### A table of densities of states near the Fermi level for crystals of space group P4/mmm

Using VASP with r2SCAN, the densities of states near the Fermi level were calculated for 10 crystals of space group P4/mmm, and the table below gives the values. Derived from the formula alone, the mean atomic mass is not a calculated result.

| crystal | mean atomic mass (u) | DOS within 0.2 eV of the Fermi level (states/eV per atom) |
|---|---|---|
| Ta6PtRh | 173 | 0.753 |
| CaTl2Sn | 142 | 0.497 |
| Ta5CoMo4 | 135 | 0.646 |
| AgInTe2 | 119 | 0.437 |
| AlIn | 71 | 0.408 |
| Sr2NbSnO6 | 48 | 0.350 |
| LaMg2TaO6 | 46 | 0.164 |
| ZnIn2GeO6 | 46 | 0.133 |
| CrReO6 | 42 | 0.294 |
| K2SnPbH6 | 41 | 0.088 |

In most cases, a crystal with a higher mean atomic mass also has a higher density of states near the Fermi level. Against this trend, ZnIn2GeO6 has a higher mean atomic mass than CrReO6 (46 u and 42 u), but a density of states near the Fermi level that is lower, 0.133 states/eV per atom as opposed to 0.294 states/eV per atom. A mean density of states near the Fermi level of 0.235 states/eV per atom is found for the 4 crystals that contain oxygen, compared with 0.471 states/eV per atom for the others.